### Minimum direct gaps computed for crystals of space group Imm2

The table lists minimum direct gaps for 16 crystals of space group Imm2, calculated with LAK in VASP 6.6.1. All geometries come from a prior relaxation with r2SCAN. The column of mean atomic mass was taken from the formulas, not computed.

```
crystal,minimum direct gap (eV),mean atomic mass (u)
Ga2S3,2.48,47
Al4GaSb5,1.71,79
MgSc2HfO6,3.72,39
CdHg2Se2S,0.21,117
Y2Sc2Ga2InN7,1.85,44
Mg2Zn3O5,2.15,32
Mg2CdWO6,2.10,44
Sc2Al2Ga2InN7,2.24,35
NaNO2,3.04,17
Ba3In2Se3O3,0.95,84
AlIn2As3,1.25,80
Lu2Sc2Ga2InN7,1.75,57
Ga2Te3,0.94,104
Si3Ge2Sn,0.59,58
NaLaTi2O6,2.70,35
Zn2BeTeS2,2.22,55
```

The minimum direct gap ranges from 0.21 eV for CdHg2Se2S to 3.72 eV for MgSc2HfO6. The minimum direct gap and the mean atomic mass tend to move in opposite directions across the table. Counterexample: Ga2S3, minimum direct gap 2.48 eV, mean atomic mass 47 u, against Mg2Zn3O5, minimum direct gap 2.15 eV, mean atomic mass 32 u. The minimum direct gap is larger for Ga2S3, the mean atomic mass higher. Zn2BeTeS2 is another exception. Its minimum direct gap is larger than that of Y2Sc2Ga2InN7 (2.22 eV against 1.85 eV), yet its mean atomic mass is higher than that of Y2Sc2Ga2InN7 (55 u against 44 u). For the remaining entries the mean minimum direct gap is 1.69 eV, against 2.66 eV for the 3 that contain magnesium.